The table below lists the volume per atom and bulk modulus of 6 crystals that contain ruthenium, as calculated with PBEsol in CP2K.

| crystal | structure | volume per atom (Å³) | bulk modulus (GPa) |
|---|---|---|---|
| RuSi | CsCl type | 12.5 | 273.39 |
| CuRu | CsCl type | 12.5 | 247.35 |
| LiCrRu2 | Heusler | 12.0 | 232.10 |
| Al2RhRu | P4/mmm | 13.3 | 212.31 |
| NiRuSi4 | P4/mmm | 14.0 | 166.96 |
| CaRu4Sb12 | Im-3 | 24.5 | 95.69 |

The largest volume per atom in the table was that of CaRu4Sb12 (24.5 Å³), and the smallest was that of LiCrRu2 (12.0 Å³). Crystals with a higher bulk modulus tended to have a smaller volume per atom. Compared with LiCrRu2, RuSi had a higher bulk modulus, 273.39 GPa against 232.10 GPa, and yet a larger volume per atom, 12.5 Å³ against 12.0 Å³, contrary to the tendency.